# Table of band gap, transverse speed of sound, electronic permittivity and longitudinal speed of sound for crystals of space group Pm-3m

Calculated quantities: band gap, transverse speed of sound, electronic permittivity and longitudinal speed of sound. Set: 9 crystals of space group Pm-3m. Method: PBEsol. Program: VASP 6.6.1.

```
crystal   band gap (eV)  transverse speed of sound (km/s)  electronic relative permittivity  longitudinal speed of sound (km/s)
BaSr3F8           6.543                             2.641                              2.32                               4.973
Cs3KI4            3.751                             1.132                              2.88                               2.132
Rb4I3F            3.515                             1.315                              2.63                               2.404
K3NaI4            3.490                             1.405                              3.06                               2.568
Ca4S3O            2.112                             4.108                              5.05                               6.852
Sr4TeS3           2.003                             2.713                              5.25                               4.613
Ba4S3O            1.460                             2.450                              4.97                               4.329
Li3AgBr4          1.019                             1.878                              4.30                               3.575
RbAg3Br4          0.669                             1.333                              5.33                               2.932
```

- Crystals with a larger band gap mostly have a lower electronic permittivity.
- The tendency does not hold for Ca4S3O compared with Li3AgBr4. Although the band gap of Ca4S3O is larger (2.112 eV against 1.019 eV), its electronic permittivity, 5.05, is higher than the 4.30 of Li3AgBr4.
- Averaged over the 3 crystals that contain iodine, the electronic permittivity is 2.86. Averaged over the rest, it is 4.54.

As is usual for PBEsol, the calculated band gaps are expected to be smaller than measured ones.